The electron affinity, ionisation energy and band gap below were calculated for 20 films with (11-20) faces with LDA, using GPAW. The geometries come from an earlier relaxation with PBEsol.

```
crystal,crystal structure,film,electron affinity (eV),ionisation energy (eV),band gap (eV)
Al2B3SbN6(11-20),–,"9 Å, Sb at the surface",2.153,5.2,3.001
CsLuS2(11-20),P6_3/mmc,9.9 Å,2.198,4.1,1.946
BaSrPI(11-20),R3m,9.2 Å,2.297,3.5,1.184
Al3B5Sb2N10(11-20),–,"7 Å, Sb at the surface",3.059,4.9,1.889
Ge3Sn(11-20),P3m1,"6.2 Å, H-capped",3.217,5.0,1.738
GaInAsN(11-20),P3m1,3.8 Å,3.575,5.5,1.901
GaIn2Sb3(11-20),P3m1,4.5 Å,3.819,4.9,1.050
Ga2AsP(11-20),R3m,3.9 Å,3.964,5.6,1.636
GaN(11-20),R-3m,9.4 Å,4.082,4.6,0.539
AlAuTe2(11-20),P3m1,8.8 Å,4.088,5.2,1.131
Hg2AsI(11-20),R3m,6.8 Å,4.095,5.7,1.584
AlP(11-20),wurtzite,9.7 Å,4.171,6.0,1.785
GeS(11-20),R3m,11.3 Å,4.202,5.0,0.842
AlInSbAs(11-20),P3m1,13.0 Å,4.242,5.0,0.732
InAuTe2(11-20),P3m1,9.1 Å,4.266,5.1,0.853
Ga4SbAsN2(11-20),–,"7 Å, Sb at the surface",4.397,4.9,0.526
AlGaPN(11-20),P3m1,7.0 Å,4.490,5.5,1.036
Ga2AsN(11-20),–,"7 Å, As at the surface",4.597,5.2,0.578
GaInSbP(11-20),R3m,6.4 Å,4.869,5.1,0.230
Li2NbBiO6(11-20),R-3,7.8 Å,6.398,7.3,0.879
```

Crystals with a larger electron affinity mostly have a smaller band gap. Against this tendency, the electron affinity of AlGaPN(11-20) exceeds that of GaN(11-20) (4.490 eV against 4.082 eV), while its band gap is larger: 1.036 eV against 0.539 eV. Of all entries, Al2B3SbN6(11-20) has the largest band gap (3.001 eV) and GaInSbP(11-20) the smallest (0.230 eV).